## Table of band gap, electron affinity and ionisation energy for films with (001) faces

The table below lists band gap, electron affinity and ionisation energy for 9 films with (001) faces, calculated with HSE06 in VASP. These calculations start from structures relaxed earlier with r2SCAN.

| crystal | crystal structure | film | band gap (eV) | electron affinity (eV) | ionisation energy (eV) |
|---|---|---|---|---|---|
| GaAs(001) | Pa-3 | 3.5 Å | 2.377 | 3.53 | 5.91 |
| ScNbO4(001) | P2/c | 7.6 Å | 4.274 | 3.23 | 7.50 |
| MgH2(001) | rutile | 9.0 Å | 4.513 | 1.67 | 6.18 |
| KTcO4(001) | I4_1/a | 12.6 Å | 4.778 | 3.96 | 8.73 |
| YWN3(001) | C2/c | 8.7 Å | 2.570 | 3.60 | 6.17 |
| GeO2(001) | P4_12_12 | 5.4 Å | 3.945 | 5.28 | 9.22 |
| ZrO2(001) | P4_2/mnm | 8.1 Å | 4.600 | 1.58 | 6.18 |
| TiGeO4(001) | P2_1/c | 7.4 Å | 3.541 | 4.21 | 7.75 |
| NaIO4(001) | I4_1/a | 11.7 Å | 4.037 | 5.55 | 9.59 |

The electron affinity is largest for NaIO4(001), with 5.55 eV, and smallest for ZrO2(001), with 1.58 eV. Crystals with a larger electron affinity tend to have a higher ionisation energy as well, though not in every case. GaAs(001) and ZrO2(001) go against this tendency. GaAs(001) has the larger electron affinity (3.53 eV against 1.58 eV), yet its ionisation energy is lower (5.91 eV against 6.18 eV).